**Refractive index, static permittivity and band gap of crystals that contain oxygen**

We calculated the refractive index, static permittivity and band gap of 14 crystals that contain oxygen with PBEsol in VASP, and the results are listed below.

| crystal | long-wavelength refractive index | static relative permittivity | band gap (eV) |
|---|---|---|---|
| TaBiO4 (P2/c) | 2.52 | 38.51 | 2.7 |
| Y2SeO2 (I4/mmm) | 2.51 | 32.08 | 2.1 |
| TaSbO4 (Pmn2_1) | 2.47 | 76.00 | 2.0 |
| ZrHfTi2O8 (I-4) | 2.44 | 32.25 | 3.2 |
| Zr2HfTiO8 (Imm2) | 2.38 | 62.63 | 2.6 |
| Lu2SO2 (P-3m1) | 2.33 | 13.84 | 3.0 |
| TiGeO4 (Pmma) | 2.31 | 20.20 | 2.1 |
| ZrHfO4 (Pmmm) | 2.22 | 30.41 | 3.5 |
| HfO2 (Pbcn) | 2.17 | 21.79 | 4.7 |
| Sn2SO3 (R-3m) | 2.16 | 9.17 | 1.8 |
| Ba2Nb2O7 (C2/m) | 1.83 | 8.41 | 4.3 |
| HfO2 (P3_221) | 1.64 | 4.45 | 4.5 |
| Na4SeSO8 (F222) | 1.55 | 6.24 | 3.7 |
| KCNO (Pbcm) | 1.55 | 5.65 | 4.7 |

As a rule of thumb, the static permittivity tends to be higher where the refractive index is higher. There are exceptions. Y2SeO2 goes against this: its refractive index is higher than that of Zr2HfTiO8 (2.51 against 2.38), yet its static permittivity is lower (32.08 against 62.63). TaBiO4 is a further exception. Its refractive index is higher than that of TaSbO4 (2.52 against 2.47), yet its static permittivity is lower than that of TaSbO4 (38.51 against 76.00). No crystal here goes above the static permittivity of TaSbO4, which is 76.00, or below that of HfO2 (P3_221), which is 4.45. TaSbO4 and ZrHfTi2O8 are almost twins in refractive index (2.47 and 2.44) but not in static permittivity, where they reach 76.00 and 32.25. Taking the 3 crystals that contain sulfur on their own, their static permittivity averages 9.75. For the remaining crystals the mean is 30.22. Keep in mind that PBEsol usually gives band gaps smaller than those measured.